# Elastic constant C13 and Debye temperature of crystals of space group P3m1 from calculation

The following table gives the elastic constant C13 and Debye temperature for 6 crystals of space group P3m1. These values come from PET-OMat-S calculations carried out in UPET 0.3.1.

| crystal | C13 (GPa) | elastic Debye temperature (K) |
|---|---|---|
| Ti2CrSiC4 | 124.1 | 598.1 |
| Ti3Cr3Al2C4 | 101.1 | 691.0 |
| CaZnCd2O4 | 76.7 | 265.3 |
| CoCuSnBi | 54.0 | 235.6 |
| MgZn5Se2S4 | 34.6 | 311.9 |
| Mn5HgTe4Se2 | 26.6 | 153.4 |

Values of the Debye temperature lie between 153.4 K, for Mn5HgTe4Se2, and 691.0 K, for Ti3Cr3Al2C4. Crystals with a higher Debye temperature tend to have a higher elastic constant C13 as well. The trend does not hold for Ti3Cr3Al2C4 and Ti2CrSiC4. Although the Debye temperature of Ti3Cr3Al2C4 is higher (691.0 K compared with 598.1 K), its elastic constant C13 is lower, at 101.1 GPa against 124.1 GPa.